Band gap, density and volume per atom of crystals of space group P1 that contain germanium

The table lists the band gap, density and volume per atom of 12 crystals of space group P1 that contain germanium, calculated with PBE in CP2K. The mean atomic masses were not computed but derived from the formulas.

| crystal | band gap (eV) | density (g/cm³) | mean atomic mass (u) | volume per atom (Å³) |
|---|---|---|---|---|
| YScSiGeO7 | 4.51 | 4.0 | 31.5 | 12.9 |
| SiGeSO3 | 3.25 | 2.8 | 30.1 | 17.7 |
| Ba3GeSnB6O16 | 3.23 | 4.4 | 34.2 | 12.9 |
| TiSi2GeN4O2 | 2.49 | 3.2 | 26.5 | 13.8 |
| Ti2SiGeN4O2 | 2.40 | 3.1 | 28.4 | 15.1 |
| Zn4Si2GeSnN8 | 1.94 | 5.5 | 38.8 | 11.7 |
| Ge2SnS4O2 | 1.31 | 3.4 | 47.1 | 22.8 |
| GeSnSb4S8 | 1.19 | 3.8 | 66.8 | 29.4 |
| Si20Ge2SnPb | 0.25 | 3.3 | 43.0 | 21.9 |
| GeSnTeSe | 0.22 | 5.5 | 99.5 | 30.0 |
| NiRuSiGe | 0.00 | 8.2 | 65.1 | 13.2 |
| Li2AlGa2Ge | 0.00 | 3.8 | 42.2 | 18.2 |

Splitting the table by whether the crystals contain oxygen gives a mean band gap of 2.87 eV for those 6 and 0.60 eV for the others. Crystals with higher mean atomic masses mostly have smaller band gaps. Compare GeSnSb4S8 and Li2AlGa2Ge. With 66.8 u, the mean atomic mass of GeSnSb4S8 is higher than the 42.2 u of Li2AlGa2Ge, yet its band gap, 1.19 eV, is larger than 0.00 eV. PBE usually gives volumes slightly larger than measured, and so densities slightly too low.